Calculated maximum zone-centre phonon frequency without LO shift, elastic constant C11 and elastic constant C33 are given for 8 crystals of space group P4/mmm. The calculations were done with PET-OMat-S in UPET. The column of mean atomic mass comes from the formula, not from the calculations.

```
crystal     max. phonon at Γ, no LO shift (cm⁻¹)  C11 (GPa)  C33 (GPa)  mean atomic mass (u)
CsHg4As3                                  129.09      36.09         24                 145.0
TaNb3                                     206.96     222.57        224                 114.9
TiCo2W                                    243.31     342.77        252                  87.4
Ti2TaNbRu4                                259.31     319.71        293                  96.7
ZnFe2Co                                   273.37     163.48        206                  59.0
Mg2ZnPd                                   276.58      78.67         75                  55.1
Mn3Ni8Pt                                  280.11     243.39        237                  69.1
Mg6SbPN2                                  541.28     146.06        148                  32.7
```

At the top of the range in elastic constant C33 stands Ti2TaNbRu4, with 293 GPa. At the bottom stands CsHg4As3, with 24 GPa. When the crystals are compared, a higher elastic constant C33 is usually matched by a higher elastic constant C11. Ti2TaNbRu4 is an exception. Its elastic constant C33 is higher than that of TiCo2W (293 GPa against 252 GPa). Yet its elastic constant C11, 319.71 GPa, is lower than that of TiCo2W, 342.77 GPa.